Crystals of space group Pm: maximum zone-centre phonon frequency without LO shift, formation energy, bulk modulus and volume per atom

The table lists the maximum zone-centre phonon frequency without LO shift, formation energy, bulk modulus and volume per atom of 14 crystals of space group Pm, calculated with PET-OMAD-S in UPET 0.3.1.

<table>
<tr><th>crystal</th><th>max. phonon at Γ, no LO shift (cm⁻¹)</th><th>formation energy (eV/atom)</th><th>bulk modulus (GPa)</th><th>volume per atom (Å³)</th></tr>
<tr><td>Pb3C</td><td>1619.09</td><td>0.678</td><td>20</td><td>28.853</td></tr>
<tr><td>AlGa2InSb4</td><td>308.14</td><td>-0.097</td><td>48</td><td>30.086</td></tr>
<tr><td>AlGaIn6As8</td><td>327.43</td><td>-0.218</td><td>55</td><td>26.880</td></tr>
<tr><td>Cd6Sn2TeSe7</td><td>153.50</td><td>-0.438</td><td>59</td><td>23.870</td></tr>
<tr><td>Cd3Pd3Bi2</td><td>168.99</td><td>-0.219</td><td>84</td><td>20.081</td></tr>
<tr><td>Ti3PtGe4</td><td>308.52</td><td>-0.544</td><td>126</td><td>15.802</td></tr>
<tr><td>Ti3VSi3Ge</td><td>405.09</td><td>-0.519</td><td>131</td><td>14.187</td></tr>
<tr><td>Hf2GeN4</td><td>873.80</td><td>-1.070</td><td>133</td><td>14.705</td></tr>
<tr><td>Hf3VAlSi3</td><td>440.73</td><td>-0.642</td><td>143</td><td>16.267</td></tr>
<tr><td>Ti3VSi2Ge2</td><td>454.19</td><td>-0.655</td><td>145</td><td>14.615</td></tr>
<tr><td>Pd2Pt2Si3Ge</td><td>386.27</td><td>-0.650</td><td>165</td><td>15.033</td></tr>
<tr><td>ZrTiTa2Si4</td><td>442.10</td><td>-0.739</td><td>165</td><td>15.379</td></tr>
<tr><td>Si5PbN8</td><td>988.79</td><td>-0.743</td><td>165</td><td>11.389</td></tr>
<tr><td>Ta5Pt3Si8</td><td>462.26</td><td>-0.462</td><td>183</td><td>14.934</td></tr>
</table>

- Of the crystals listed, Pb3C has the highest formation energy, 0.678 eV/atom, and Hf2GeN4 has the lowest, -1.070 eV/atom.
- Sorted by formation energy, the crystals fall roughly into the same order by volume per atom. A higher formation energy usually comes with a larger volume per atom.
- The tendency does not hold for Ti3VSi3Ge and ZrTiTa2Si4. The formation energy of Ti3VSi3Ge, -0.519 eV/atom, is higher than that of ZrTiTa2Si4, -0.739 eV/atom, but its volume per atom, 14.187 Å³, is smaller than the 15.379 Å³ of ZrTiTa2Si4.
- A further case is given by Ta5Pt3Si8, whose formation energy is -0.462 eV/atom and thus higher than that of Hf3VAlSi3 (-0.642 eV/atom). Its volume per atom, however, is smaller: 14.934 Å³ for Ta5Pt3Si8 against 16.267 Å³ for Hf3VAlSi3.
- Averaged over the 5 crystals that contain germanium, the formation energy is -0.688 eV/atom, compared with -0.320 eV/atom for the rest.